**Calculated net spin moment per atom and density for crystals of four elements**

Here we look at 11 crystals of four elements. Their net spin moment per atom and density were calculated with LDA, using VASP, and are given in the table.

```
crystal	net moment per atom (μB)	density (g/cm³)
Fe3CoNiPt (P4mm)	1.764	11.59
Mn2NiAuO4 (Pmmm)	1.091	8.76
EuZnSiSe4 (Ama2)	1.000	5.64
CrAgTeS (R3m)	0.737	6.69
Zn2Co4AgAu (P2_1/m)	0.659	11.31
Zn2Co4AgAu (P2/m)	0.658	11.31
Cs2TlFeF6 (Fm-3m)	0.500	5.89
LuFe2B2C (I4/mmm)	0.477	8.71
TiMnPb2O6 (P4/mmm)	0.297	9.02
VAuC2O6 (R-3)	0.200	5.98
Al7CoCu4Ir4 (Cmm2)	0.121	10.26
```

We looked for a link between the net spin moment per atom and the density, but in this table there is no clear one. The largest net spin moment per atom we found belongs to Fe3CoNiPt, at 1.764 μB. The smallest belongs to Al7CoCu4Ir4, at 0.121 μB. The densities here are likely a little high, since LDA usually gives volumes a little smaller than measured. Whether all of these crystals can be made is not something these calculations answer, and a few exist only on paper.